# Crystals of space group Fmmm that contain tin and their density of states near the Fermi level, mean nearest-neighbour distance, lattice parameter c and density

This table covers 6 crystals of space group Fmmm that contain tin. For each, it gives the density of states near the Fermi level, mean nearest-neighbour distance, lattice parameter c and density. We calculated them with PBE in VASP 6.6.1.

```
crystal      DOS within 0.2 eV of the Fermi level (states/eV per atom)  mean nearest-neighbour distance (Å)    c (Å)  density (g/cm³)
ZnCuSn                                                           0.293                                2.689   9.6458             7.23
ZrTi2Cd2Sn2                                                      0.801                                2.882  10.1463             7.43
ZrTi2Zn2Sn2                                                      0.734                                2.756   9.7795             7.03
GeSn                                                             0.401                                2.728  11.5235             6.59
ZrTi2Sn2Pb2                                                      0.810                                2.962  11.2558             8.54
MnSnBi                                                           0.618                                2.907   9.8766             9.34
```

The lowest density of states near the Fermi level belongs to ZnCuSn (0.293 states/eV per atom). The highest belongs to ZrTi2Sn2Pb2 (0.810 states/eV per atom). Crystals with a higher density of states near the Fermi level mostly have a larger mean nearest-neighbour distance as well.

ZrTi2Cd2Sn2 and MnSnBi break the pattern. The density of states near the Fermi level is 0.801 states/eV per atom for ZrTi2Cd2Sn2 and 0.618 states/eV per atom for MnSnBi. The mean nearest-neighbour distance is 2.882 Å for ZrTi2Cd2Sn2 and 2.907 Å for MnSnBi, so that of ZrTi2Cd2Sn2 is smaller. Crystals that contain zirconium number 3. On average their density of states near the Fermi level is 0.782 states/eV per atom, against 0.437 states/eV per atom for the others.